**Crystals that contain yttrium: formation energy, volume per atom and density**

This page gathers formation energy, volume per atom and density for 8 crystals that contain yttrium. None of these numbers are measured. They come from MACE-MPA-0+D3(BJ) calculations run in MACE. We list the mean atomic mass for reference. It is obtained from the formula alone.

| crystal | structure | formation energy (eV/atom) | volume per atom (Å³) | mean atomic mass (u) | density (g/cm³) |
|---|---|---|---|---|---|
| YAuO2 | P6_3/mmc | -2.36 | 16.73 | 79.47 | 7.9 |
| Y2Sc2InN5 | I4mm | -1.50 | 12.92 | 45.26 | 5.8 |
| Y2ZrCdO6 | P2_1/c | -3.12 | 13.74 | 47.74 | 5.8 |
| YIn2Cu3O6 | C2/m | -1.65 | 14.61 | 50.43 | 5.7 |
| YTi2AgO6 | I-42m | -2.86 | 11.32 | 38.85 | 5.7 |
| YMgGaO4 | I4mm | -2.67 | 11.51 | 35.28 | 5.1 |
| YTiAl2O6 | I-42m | -3.18 | 9.60 | 28.67 | 5.0 |
| YSc9Ga2N12 | C2/m | -1.73 | 11.21 | 33.38 | 4.9 |

YAuO2 comes out on top in density, at 7.9 g/cm³, while YSc9Ga2N12 sits at the bottom with 4.9 g/cm³. If you compare pairs of crystals, the one with the higher mean atomic mass mostly also has the higher density. An example that breaks the pattern: YIn2Cu3O6 (mean atomic mass 50.43 u, density 5.7 g/cm³) and Y2Sc2InN5 (mean atomic mass 45.26 u, density 5.8 g/cm³). Although the mean atomic mass of YIn2Cu3O6 is higher, its density is lower.